Surface energy, density of states near the Fermi level and mean nearest-neighbour distance of films with (100) faces

What follows are the calculated surface energy, density of states near the Fermi level and mean nearest-neighbour distance of 10 films with (100) faces. The method was PW91, and the program was SIESTA.

\begin{tabular}{lrrrrr}
\hline
crystal & crystal structure & film & surface energy (J/m²) & DOS within 0.2 eV of the Fermi level (states/eV per atom) & mean nearest-neighbour distance (Å) \\
\hline
TiW4(100) & C2/m & 12.8 Å & 3.46 & 0.71 & 2.64 \\
Al2CuAg(100) & Imm2 & 8.7 Å & 1.05 & 0.38 & 2.61 \\
TiCu(100) & P4/nmm & 10.9 Å & 2.24 & 0.84 & 2.57 \\
HfTiN(100) & Pmn2\_1 & 6.3 Å & 2.48 & 0.96 & 2.04 \\
Ni3Mo(100) & Pmmn & 8.5 Å & 2.43 & 0.97 & 2.48 \\
Li2NiAuO4(100) & I-4m2 & 10.8 Å & 0.34 & 0.43 & 1.99 \\
TiPdSi2(100) & Pmn2\_1 & 7.8 Å & 1.15 & 0.53 & 2.51 \\
CuAu3Sn4(100) & C2/m & 5.5 Å & 0.90 & 0.46 & 2.72 \\
LaCuSbO(100) & P4/nmm & 8.2 Å & 0.73 & 0.37 & 2.43 \\
MnO2(100) & rutile & 6.7 Å & 1.07 & 0.34 & 1.86 \\
\hline
\end{tabular}

The density of states near the Fermi level and the surface energy mostly move together. A higher density of states near the Fermi level usually comes with a higher surface energy. Li2NiAuO4(100) and MnO2(100) go against this tendency. Li2NiAuO4(100) has the higher density of states near the Fermi level, 0.43 states/eV per atom against 0.34 states/eV per atom. Yet its surface energy is lower, 0.34 J/m² against 1.07 J/m². Ni3Mo(100) and TiW4(100) likewise do not fit. The density of states near the Fermi level of Ni3Mo(100) (0.97 states/eV per atom) is higher than that of TiW4(100) (0.71 states/eV per atom). The surface energy of Ni3Mo(100) (2.43 J/m²) is nevertheless lower than that of TiW4(100) (3.46 J/m²). Among the crystals, 3 contain oxygen. Their mean density of states near the Fermi level is 0.38 states/eV per atom, compared with 0.69 states/eV per atom for the others.